The values of band gaps shown here for 11 crystals of space group P3m1 come from r2SCAN+D3(BJ) calculations carried out in VASP. Structures were not relaxed in these runs but taken from a prior relaxation with PBE. The mean atomic mass was worked out from the formula of each crystal, not from the calculations.

| crystal | band gap (eV) | mean atomic mass (u) |
|---|---|---|
| In2PN | 0.0 | 68.7 |
| InCu | 0.0 | 89.2 |
| Ga3As2N | 0.0 | 62.2 |
| AlGaIn2Sb4 | 0.0 | 101.7 |
| AlGaIn2As4 | 0.2 | 78.3 |
| AlGa3Sb4 | 0.3 | 90.4 |
| Mg2Cd2HgSe5 | 0.6 | 86.9 |
| AlGaIn2N4 | 0.7 | 47.8 |
| AlGaIn2P4 | 1.0 | 56.3 |
| Al3As2P | 1.8 | 43.6 |
| Zn2SeS | 1.9 | 60.4 |

There is a general tendency here: where the mean atomic mass is higher, the band gap is usually smaller. This does not hold for AlGa3Sb4 and In2PN. The mean atomic mass of AlGa3Sb4 is higher (90.4 u against 68.7 u), but its band gap of 0.3 eV is larger than the 0.0 eV of In2PN. Replacing one element by the one below it in its group gives the series AlGaIn2N4 0.7 eV, AlGaIn2P4 1.0 eV, AlGaIn2As4 0.2 eV, AlGaIn2Sb4 0.0 eV, and the band gap follows no consistent direction.